The maximum gap near the Fermi level and maximum shift of a host atom of aluminium vacancies in crystals that contain phosphorus

Calculations with PBEsol in GPAW 26.7.0 give the maximum gap near the Fermi level and maximum shift of a host atom of the 11 aluminium vacancies in crystals that contain phosphorus listed in the table below.

| crystal | crystal structure | defect | max. gap near the Fermi level (eV) | max. shift of a host atom (Å) |
|---|---|---|---|---|
| Al3As2P | P3m1 | Al vacancy (next to 3 As and 1 P), cell of 23 atoms | 0.97 | 0.174 |
| AlInP2 | P-4m2 | Al vacancy, cell of 31 atoms | 1.36 | 0.214 |
| Al6SbAs4P | C222 | Al vacancy (next to 4 As), cell of 23 atoms | 0.81 | 0.217 |
| Al6As5P | Pm | Al vacancy (site 2 of 6), cell of 23 atoms | 1.04 | 0.237 |
| Al5As2P3 | R3m | Al vacancy (site 2 of 5), cell of 29 atoms | 0.60 | 0.312 |
| Na3AlP2 | Ibam | Al vacancy, cell of 23 atoms | 0.99 | 0.317 |
| AlP | I-4m2 | Al vacancy, −2% biaxial strain in the (001) plane, cell of 31 atoms | 0.93 | 0.336 |
| Al4As3P | Pmm2 | Al vacancy (next to 4 As), −2.4% biaxial strain in the (001) plane, cell of 31 atoms | 0.61 | 0.382 |
| Al3AsP2 | Imm2 | Al vacancy (next to 2 As and 2 P), cell of 29 atoms | 0.91 | 0.445 |
| AlIn2P3 | P3m1 | Al vacancy, cell of 23 atoms | 1.00 | 0.469 |
| Al2AsP | R3m | Al vacancy (next to 1 As and 3 P), +1.2% biaxial strain in the (0001) plane, cell of 51 atoms | 1.15 | 0.514 |

The maximum gap near the Fermi level spans a range from 0.60 eV for the Al vacancy in Al5As2P3 up to 1.36 eV for the Al vacancy in AlInP2. The maximum shift of a host atom and the maximum gap near the Fermi level do not appear to be related in any clear way for these crystals. For the Al vacancy in AlInP2 the maximum shift of a host atom is 0.214 Å, for the Al vacancy in Al6SbAs4P it is 0.217 Å, hardly different. The maximum gap near the Fermi level of the two, 1.36 eV and 0.81 eV, differs clearly. Taking the 7 crystals that contain arsenic on their own, we find a mean maximum gap near the Fermi level of 0.87 eV. For the remaining crystals the mean is 1.07 eV.